## Computed elastic constant C12, Poisson's ratio and longitudinal speed of sound across crystals of two elements

Using UPET with PET-OMat-S, we obtained the elastic constant C12, Poisson's ratio and longitudinal speed of sound of 18 crystals of two elements, listed below. Unlike the other columns, the mean atomic mass follows from the composition.

| crystal | C12 (GPa) | Poisson's ratio | longitudinal speed of sound (km/s) | mean atomic mass (u) |
|---|---|---|---|---|
| LiAl3 (Cu3Au type) | 36 | 0.268 | 6.635 | 22 |
| MgS (wurtzite) | 45 | 0.354 | 6.226 | 28 |
| SnC (P6_3mc) | 68 | 0.199 | 6.024 | 65 |
| MnCo (CsCl type) | 117 | 0.257 | 6.008 | 57 |
| RuMo (P4/mmm) | 115 | 0.326 | 6.004 | 99 |
| Si3Sn (P-4m2) | 28 | 0.246 | 5.963 | 51 |
| WN (NiAs type) | 303 | 0.348 | 5.888 | 99 |
| Nb3Co (Pm-3n) | 87 | 0.303 | 5.865 | 84 |
| FeCo8 (I4/mmm) | 66 | 0.286 | 5.718 | 59 |
| Mn3Co (P4/mmm) | 55 | 0.307 | 5.293 | 56 |
| ScCo2 (cubic Laves) | 94 | 0.318 | 5.260 | 54 |
| CoCu3 (Cu3Au type) | 134 | 0.344 | 4.967 | 62 |
| CaGe2 (R-3m) | 26 | 0.210 | 4.730 | 62 |
| Cu2Ir (I4/mmm) | 151 | 0.345 | 4.568 | 106 |
| Pt4Mo (I4/m) | 188 | 0.328 | 4.560 | 175 |
| Cu3Ir (I4/mmm) | 168 | 0.369 | 4.458 | 96 |
| Li4Pt (Im-3m) | 22 | 0.306 | 3.726 | 45 |
| BaLi2 (P6/mmm) | 7 | 0.291 | 2.643 | 50 |

The elastic constant C12 ranges from 7 GPa for BaLi2 to 303 GPa for WN. Crystals with a higher mean atomic mass tend to have a higher elastic constant C12 as well. CaGe2 and ScCo2 go against this trend: CaGe2 has the higher mean atomic mass of the two (62 u against 54 u), yet its elastic constant C12 is lower (26 GPa against 94 GPa). Likewise, SnC combines a higher mean atomic mass than MnCo (65 u compared with 57 u) with an elastic constant C12 that is lower (68 GPa compared with 117 GPa). For the 3 crystals that contain lithium, the elastic constant C12 averages 22 GPa. The other crystals average 110 GPa.